Calculations with PBEsol in Quantum ESPRESSO give the Grüneisen parameter, Fermi velocity and minimum optical phonon frequency of 9 crystals that contain yttrium, collected in the table.

| crystal | structure | Grüneisen parameter at 300 K | mean Fermi velocity (×10⁵ m/s) | min. optical phonon at Γ (cm⁻¹) |
|---|---|---|---|---|
| YTe | WC type | 1.5 | 2.786 | 161.3 |
| YPd3 | Cu3Au type | 2.1 | 4.071 | 129.3 |
| YZnPb | half-Heusler | 2.0 | 5.693 | 118.9 |
| YAg2 | I4/mmm | 1.9 | 5.731 | 109.6 |
| YGe | Cmcm | 1.6 | 4.780 | 108.6 |
| YAg2Sn | Heusler | 2.3 | 8.312 | 96.5 |
| YAlAg2 | Heusler | 2.2 | 6.632 | 91.6 |
| YInAu2 | Heusler | 2.4 | 8.353 | 69.6 |
| YPb3 | Cu3Au type | 2.2 | 6.484 | 67.7 |

The minimum optical phonon frequency spans from 67.7 cm⁻¹ for YPb3 to 161.3 cm⁻¹ for YTe. Crystals with a higher Fermi velocity tend to have a lower minimum optical phonon frequency. YAg2Sn departs from this trend: its Fermi velocity of 8.312 ×10⁵ m/s exceeds the 6.484 ×10⁵ m/s of YPb3, yet its minimum optical phonon frequency of 96.5 cm⁻¹ is higher than the 67.7 cm⁻¹ of YPb3.